This memo covers 11 crystals of space group P4/nmm. For each one the table gives the maximum zone-centre phonon frequency without LO shift, bulk modulus and density, calculated with PBEsol in the unnamed code.

```json
[
  {"crystal": "YPt2Ge2", "max. phonon at Γ, no LO shift (cm⁻¹)": 265, "bulk modulus (GPa)": 143.7, "density (g/cm³)": 11.4},
  {"crystal": "VWN", "max. phonon at Γ, no LO shift (cm⁻¹)": 570, "bulk modulus (GPa)": 325.5, "density (g/cm³)": 12.7},
  {"crystal": "HfTiGe", "max. phonon at Γ, no LO shift (cm⁻¹)": 264, "bulk modulus (GPa)": 122.5, "density (g/cm³)": 9.3},
  {"crystal": "Ag2AuPdSn2", "max. phonon at Γ, no LO shift (cm⁻¹)": 186, "bulk modulus (GPa)": 110.2, "density (g/cm³)": 11.1},
  {"crystal": "ScHfSn", "max. phonon at Γ, no LO shift (cm⁻¹)": 202, "bulk modulus (GPa)": 89.0, "density (g/cm³)": 8.4},
  {"crystal": "LaCrPO", "max. phonon at Γ, no LO shift (cm⁻¹)": 453, "bulk modulus (GPa)": 95.6, "density (g/cm³)": 5.8},
  {"crystal": "NiIrGe", "max. phonon at Γ, no LO shift (cm⁻¹)": 292, "bulk modulus (GPa)": 235.7, "density (g/cm³)": 13.7},
  {"crystal": "NaAgSe", "max. phonon at Γ, no LO shift (cm⁻¹)": 169, "bulk modulus (GPa)": 40.4, "density (g/cm³)": 5.5},
  {"crystal": "LiAlGe", "max. phonon at Γ, no LO shift (cm⁻¹)": 349, "bulk modulus (GPa)": 44.4, "density (g/cm³)": 3.3},
  {"crystal": "NbSiC", "max. phonon at Γ, no LO shift (cm⁻¹)": 736, "bulk modulus (GPa)": 201.9, "density (g/cm³)": 6.3},
  {"crystal": "LaCrSbO", "max. phonon at Γ, no LO shift (cm⁻¹)": 388, "bulk modulus (GPa)": 78.0, "density (g/cm³)": 6.9}
]
```

I find the highest density for NiIrGe, 13.7 g/cm³, and the lowest density for LiAlGe, 3.3 g/cm³. Density and bulk modulus broadly move together. Most crystals with a higher density also have a higher bulk modulus. An example against the trend: Ag2AuPdSn2 has a higher density than NbSiC, 11.1 g/cm³ compared with 6.3 g/cm³, and still a lower bulk modulus, 110.2 GPa compared with 201.9 GPa. LaCrSbO and LaCrPO do not follow the tendency either. With 6.9 g/cm³ against 5.8 g/cm³, LaCrSbO has the higher density, but its bulk modulus is lower, at 78.0 GPa compared with 95.6 GPa for LaCrPO.